Calculated mean nearest-neighbour distance and ionisation energy for films with (11-20) faces that contain oxygen

Below are the mean nearest-neighbour distance and ionisation energy for 10 films with (11-20) faces that contain oxygen. All values come from r2SCAN calculations that I ran in the unnamed plane-wave code.

```
crystal           crystal structure                    film  mean nearest-neighbour distance (Å)  ionisation energy (eV)
TiO2(11-20)                  P6_222                   6.7 Å                                 1.81                    7.16
LiNbO3(11-20)                   R3c                   5.2 Å                                 1.87                    7.08
Li2NbBiO6(11-20)                R-3                   5.3 Å                                 1.94                    7.05
CdSnO3(11-20)                   R3c                   8.3 Å                                 2.05                    6.74
LuGaO3(11-20)                   R3c                   5.4 Å                                 1.94                    6.59
MgZn3O4(11-20)                  R3m                   8.1 Å                                 1.91                    5.81
CaRu2O6(11-20)                P-31m                   5.2 Å                                 1.87                    4.78
InCuO2(11-20)                  P3m1                   5.2 Å                                 1.97                    4.70
BaSr2PbO4(11-20)                  –  8 Å, Pb at the surface                                 2.31                    4.14
CaZnO2(11-20)                  R-3m                   4.8 Å                                 2.12                    4.03
```

I see a tendency for the mean nearest-neighbour distance to run against the ionisation energy: where the ionisation energy is higher, the mean nearest-neighbour distance is mostly smaller. An example against the trend: Li2NbBiO6(11-20) has a higher ionisation energy than CaRu2O6(11-20), 7.05 eV compared with 4.78 eV, and still a larger mean nearest-neighbour distance, 1.94 Å compared with 1.87 Å. A further counterexample is CdSnO3(11-20) compared with MgZn3O4(11-20). The ionisation energy of CdSnO3(11-20) is higher (6.74 eV vs. 5.81 eV), while its mean nearest-neighbour distance of 2.05 Å is larger than the 1.91 Å I computed for MgZn3O4(11-20). The mean nearest-neighbour distance ranges from 1.81 Å for TiO2(11-20) to 2.31 Å for BaSr2PbO4(11-20).